So far, 10 crystals that contain oxygen have been calculated with LDA in VASP, and their maximum atomic spin moment, mean nearest-neighbour distance and formation energy are listed in the table.

| crystal | structure | max. spin moment of an atom (μB) | mean nearest-neighbour distance (Å) | formation energy (eV/atom) |
|---|---|---|---|---|
| RbVNiO6 | Imma | 0.4 | 1.930 | -1.5621 |
| RuBiO3 | cubic perovskite | 0.5 | 2.110 | -1.0788 |
| SrRuO3 | I4/mcm | 0.6 | 2.062 | -2.2117 |
| HfV2WO8 | Cmmm | 1.3 | 1.946 | -2.8895 |
| VOF | R-3 | 1.9 | 1.942 | -2.6556 |
| Fe2SiO4 | Fmm2 | 3.3 | 1.730 | -1.8502 |
| Mn2FeAuO4 | Pmmm | 4.0 | 1.981 | -0.9012 |
| TiMn2SnO6 | R3 | 4.1 | 1.975 | -2.1564 |
| MnCoC2O6 | R-3 | 4.3 | 1.446 | -1.4476 |
| GdGa3O6 | R3 | 6.8 | 1.956 | -2.5946 |

No clear connection between maximum atomic spin moment and mean nearest-neighbour distance appears in these results. For maximum atomic spin moment, the range runs from 0.4 μB for RbVNiO6 up to 6.8 μB for GdGa3O6.